Table of density and volume per atom for crystals that contain gold

This table holds 6 crystals that contain gold. Its columns give the density and volume per atom. All values came from rVV10 calculations in Quantum ESPRESSO 7.5.

| crystal | structure | density (g/cm³) | volume per atom (Å³) |
|---|---|---|---|
| Au2Bi | cubic Laves | 14.823 | 22.51 |
| ZnAu | CsCl type | 13.173 | 16.54 |
| AuO2 | Cmcm | 9.380 | 13.51 |
| Au2Ge2Te5 | P-3m1 | 7.971 | 27.25 |
| InAuB2C2 | P-3m1 | 7.745 | 12.77 |
| AuO2 | Fd-3m | 7.541 | 16.81 |

The density ranged from 7.541 g/cm³ for AuO2 (Fd-3m) to 14.823 g/cm³ for Au2Bi. No clear pattern connected density with volume per atom among these crystals. Density is the mean atomic mass divided by the volume per atom. With mass in u and volume in Å³, the quotient times 1.6605 gives g/cm³.